Computed values of lattice parameter a and formation energy for crystals of space group I-42d

Calculations with PET-OMat-S+D3(BJ) in UPET were carried out for 13 crystals of space group I-42d. The table gives the resulting lattice parameter a and formation energy.

```
crystal   a (Å)  formation energy (eV/atom)
MgGeSb2  6.4187                      0.0126
Hg2TeSe  6.3681                     -0.1178
Al2BiSb  6.2543                      0.0698
Ga2BiSb  6.2485                      0.0119
Cd2TeS   6.2004                     -0.5039
CdPbAs2  6.1938                      0.1212
InAgSe2  6.1332                     -0.3583
MgPbP2   5.9258                     -0.0558
LiInSe2  5.9175                     -0.8659
InCuSe2  5.7842                     -0.3758
ZnGeP2   5.4308                     -0.2006
CuBS2    4.9629                     -0.4569
LiPN2    4.5066                     -1.0229
```

- The formation energy ranges from -1.0229 eV/atom for LiPN2 to 0.1212 eV/atom for CdPbAs2.
- A larger lattice parameter a generally goes together with a higher formation energy in this table.
- The tendency does not hold for Hg2TeSe and CdPbAs2. Although the lattice parameter a of Hg2TeSe is larger (6.3681 Å, compared with 6.1938 Å), its formation energy of -0.1178 eV/atom is lower than the 0.1212 eV/atom of CdPbAs2.